# Band gaps for a set of crystals of four elements

For 12 crystals of four elements, we calculated the band gaps with HSE06, using VASP. The results are collected in the table below. The crystal structures were relaxed beforehand with r2SCAN, a different method from the one used for these values. Keep in mind that the mean atomic mass comes from the formula alone, not from the calculations.

\begin{tabular}{lrr}
\hline
crystal & band gap (eV) & mean atomic mass (u) \\
\hline
La2ScAlO6 (I4/m) & 4.93 & 44.58 \\
Ca2ScTaO6 (Fm-3m) & 4.76 & 40.21 \\
HfTi2Pb3O9 (Pm) & 3.30 & 69.32 \\
Sr3Ti2SnO9 (P4/mmm) & 3.28 & 41.42 \\
BaSrTi2O6 (Fm-3m) & 3.19 & 41.67 \\
Al2In2AsP3 (Amm2) & 2.06 & 56.43 \\
GaInAg2S4 (I-42m) & 1.56 & 66.07 \\
Ga5InAs5P (P1) & 1.22 & 72.42 \\
BeCdSn2As4 (I-42m) & 0.63 & 82.32 \\
Lu2YAlN (P4/mmm) & 0.00 & 95.97 \\
Ba2TiTaO6 (Fm-3m) & 0.00 & 59.95 \\
In4BiSbP2 (Pm) & 0.00 & 106.50 \\
\hline
\end{tabular}

As a rule, the mean atomic mass tends to be lower where the band gap is larger. Against the tendency, the mean atomic mass of HfTi2Pb3O9 is higher than that of Al2In2AsP3 (69.32 u against 56.43 u), even though HfTi2Pb3O9 has the larger band gap (3.30 eV against 2.06 eV). The band gap barely separates HfTi2Pb3O9 and Sr3Ti2SnO9, at 3.30 eV and 3.28 eV. The mean atomic mass does: 69.32 u against 41.42 u. If we take only the 6 crystals that contain oxygen, the mean band gap is 3.24 eV, compared with 0.91 eV for the remaining ones.